**Crystals that contain chlorine and their mean nearest-neighbour distance and effective electron mass**

Below you'll find the mean nearest-neighbour distance and effective electron mass of 21 crystals that contain chlorine. Everything was calculated in SIESTA 5.4.2 at the LDA level.

| crystal | mean nearest-neighbour distance (Å) | electron mass (mₑ) |
|---|---|---|
| Ca3Ga2Cl2O5 (I4/mmm) | 2.184 | 0.6 |
| Sr3Ga2Cl2O5 (I4/mmm) | 2.250 | 0.3 |
| Cu4BrCl3 (P-43m) | 2.288 | 0.2 |
| ZrNCl (R-3m) | 2.314 | 0.9 |
| LiCuBrCl (Pm) | 2.318 | 0.3 |
| Zr2BrN2Cl (R3m) | 2.340 | 0.9 |
| Li6IBrCl4 (Cmmm) | 2.483 | 0.4 |
| AgBiNCl (R3m) | 2.485 | 0.4 |
| NaLi5Br2Cl4 (C2/m) | 2.490 | 0.4 |
| Na4H3Cl (Pm-3m) | 2.535 | 0.4 |
| Mg4AsBr4Cl (P-6) | 2.561 | 0.3 |
| Li2CuBr2Cl (P3m1) | 2.567 | 0.3 |
| Y3BiCl12 (Im-3m) | 2.571 | 0.5 |
| Na3Li3Br2Cl4 (C2/m) | 2.584 | 0.4 |
| Ca4Cl5F3 (P-43m) | 2.644 | 1.1 |
| PbClF (P4/nmm) | 2.683 | 0.4 |
| AgCl (rock salt) | 2.686 | 0.2 |
| Na2CuBr2Cl (P3m1) | 2.697 | 0.3 |
| CsKInAgCl6 (F-43m) | 2.726 | 0.3 |
| Cs2CdHgCl6 (Fm-3m) | 2.790 | 0.2 |
| KIn2Cl3 (Immm) | 3.048 | 0.5 |

- There's no obvious trend connecting mean nearest-neighbour distance with effective electron mass in these data.
- KIn2Cl3 has the largest mean nearest-neighbour distance here, 3.048 Å. At the other end is Ca3Ga2Cl2O5, with 2.184 Å.
- ZrNCl and LiCuBrCl show that matching mean nearest-neighbour distance doesn't mean matching effective electron mass: 2.314 Å and 2.318 Å for mean nearest-neighbour distance, but 0.9 mₑ and 0.3 mₑ for effective electron mass.

One caveat: whether all of these crystals can be made is not something this kind of calculation shows, and some exist only on paper.